In the table below, 9 crystals with the cubic Laves structure are listed together with their bulk modulus, minimum optical phonon frequency and lattice parameter a, which were calculated with MACE-MPA-0 using MACE.

| crystal | bulk modulus (GPa) | min. optical phonon at Γ (cm⁻¹) | a (Å) |
|---|---|---|---|
| YAl2 | 71 | 113.87 | 7.878 |
| V2Mo | 211 | 136.56 | 6.984 |
| TaFe2 | 198 | 128.90 | 6.821 |
| Co2Mo | 196 | 21.74 | 6.610 |
| ZrCr2 | 189 | 177.36 | 7.170 |
| ZrMo2 | 167 | 109.60 | 7.605 |
| TiMo2 | 207 | 119.70 | 7.370 |
| KAs2 | 52 | -110.96 | 8.346 |
| V2W | 219 | 117.69 | 7.010 |

Crystals with a larger lattice parameter a mostly have a lower bulk modulus. This does not hold for V2W and Co2Mo. The lattice parameter a of V2W is larger (7.010 Å against 6.610 Å), but its bulk modulus is higher (219 GPa against 196 GPa). The bulk modulus ranges from 52 GPa for KAs2 to 219 GPa for V2W.

In the table of phonon frequencies, imaginary frequencies are listed as negative numbers. Where they are present, the structure is taken to be unstable in the given form.